Calculated values (PBEsol, FLEUR) of the density of states near the Fermi level and surface energy are listed for 10 films with (010) faces.

| crystal | crystal structure | film | DOS within 0.2 eV of the Fermi level (states/eV per atom) | surface energy (J/m²) |
|---|---|---|---|---|
| WMo(010) | Cmmm | 4.4 Å | 1.047 | 3.21 |
| Pt2Mo(010) | Immm | 9.8 Å | 0.856 | 3.15 |
| TaW(010) | Cmmm | 13.7 Å | 0.811 | 3.02 |
| Pd2Ir(010) | Cmmm | 11.6 Å | 1.573 | 2.79 |
| FeCo(010) | Cmmm | 16.0 Å | 0.940 | 2.67 |
| ZrSi(010) | Cmcm | 19.8 Å | 0.595 | 2.25 |
| NiSi(010) | Pmmn | 9.8 Å | 0.350 | 1.93 |
| NiPdGe2(010) | P2_1/m | 7.0 Å | 0.475 | 1.51 |
| ZrHfIn2(010) | P2_1/m | 10.2 Å | 0.772 | 1.46 |
| TiSi(010) | Cmmm | 6.2 Å | 0.734 | 1.34 |

Of all entries, Pd2Ir(010) has the highest density of states near the Fermi level and NiSi(010) the lowest: 1.573 states/eV per atom and 0.350 states/eV per atom. Crystals with a higher density of states near the Fermi level mostly have a higher surface energy as well. TiSi(010) and NiSi(010) go against this. TiSi(010) has the higher density of states near the Fermi level (0.734 states/eV per atom against 0.350 states/eV per atom), yet its surface energy is lower: 1.34 J/m² against 1.93 J/m².